The table below lists the elastic constant C33, shear modulus and volume per atom of 20 crystals that contain tantalum, all calculated with PBEsol in VASP 6.6.1.

| crystal | C33 (GPa) | shear modulus (GPa) | volume per atom (Å³) |
|---|---|---|---|
| TaW7 (P-4m2) | 592.64 | 132 | 16.2 |
| TiTa2Ru3 (P4/mmm) | 356.12 | 91 | 15.0 |
| TaNb6 (I4/mmm) | 269.29 | 34 | 17.5 |
| KTaO2 (P6_3/mmc) | 298.92 | 102 | 12.4 |
| TaSi3C4 (P3m1) | 490.39 | 118 | 11.3 |
| TiTaSi2 (P4/mmm) | 359.33 | 50 | 16.3 |
| TaWC (P3m1) | 548.59 | 175 | 12.9 |
| Hf2TaC2N (P3m1) | 510.61 | 195 | 11.5 |
| Hf2TaC2N (P-3m1) | 521.35 | 204 | 11.5 |
| TaAl3 (I4/mmm) | 290.55 | 110 | 15.6 |
| Sr2TaAlO6 (P4/mmm) | 294.54 | 118 | 12.0 |
| TaW2 (I4/mmm) | 455.24 | 129 | 16.2 |
| TiTaSi (P-62m) | 269.54 | 99 | 15.4 |
| Ta2Nb (CdI2 type) | 287.63 | 62 | 17.6 |
| TaAlC2 (P6_3mc) | 160.18 | 63 | 12.9 |
| YTaGe2O8 (I-4) | 296.51 | 85 | 10.5 |
| Ta2C (CdI2 type) | 522.63 | 148 | 13.6 |
| TaN (I4_1md) | 707.19 | 270 | 10.7 |
| TaNbMoP3 (R3) | 438.36 | 133 | 15.0 |
| Ta2Al5Rh (P4/mmm) | 234.80 | 79 | 15.5 |

- TaN stands out with the highest shear modulus, 270 GPa, whereas the lowest value, 34 GPa, is found for TaNb6.
- As a rule, though not in every case, the crystals with a higher shear modulus are also those with a higher elastic constant C33.
- A counterexample is TiTaSi, whose shear modulus (99 GPa) is higher than that of TiTaSi2 (50 GPa) but whose elastic constant C33 (269.54 GPa) is lower than the value for TiTaSi2 (359.33 GPa).
- Hf2TaC2N (P3m1) likewise breaks the pattern when set beside TaW7. With 195 GPa, its shear modulus is higher than the 132 GPa of TaW7, but its elastic constant C33 (510.61 GPa) is lower than that of TaW7 (592.64 GPa).
- For the 3 crystals that contain nitrogen, the mean shear modulus comes to 223 GPa, and for the rest it comes to 102 GPa.